# Calculated Young's modulus, Poisson's ratio and density of crystals that contain germanium

For 11 crystals that contain germanium, we calculated the Young's modulus, Poisson's ratio and density with PBEsol, using the unnamed plane-wave code, and the results are collected in the table below.

| crystal | structure | Young's modulus (GPa) | Poisson's ratio | density (g/cm³) |
|---|---|---|---|---|
| HfGeO4 | I4_1/amd | 235.8 | 0.3152 | 7.5 |
| ZrTiNi2Ge2 | P-4m2 | 221.7 | 0.2618 | 7.2 |
| Si2GeSn3N8 | Pm | 138.7 | 0.3443 | 5.2 |
| GeSe | rock salt | 119.9 | 0.2016 | 5.9 |
| GeSn2N4 | I-42d | 95.6 | 0.3499 | 6.8 |
| CuGe2As3 | Cc | 90.9 | 0.2891 | 5.5 |
| Cd2SiGeAs2P2 | C2 | 88.3 | 0.2908 | 4.9 |
| MgBeGe2As4 | I-4 | 88.2 | 0.2737 | 4.5 |
| HfGeSe4 | I4_1/a | 72.5 | 0.3491 | 7.0 |
| GeSn4Te5 | I4 | 67.9 | 0.2404 | 6.5 |
| SiGePb6O2 | P4/mmm | 59.7 | 0.3427 | 9.6 |

The data give no clear sign that the density depends on the Young's modulus in this set.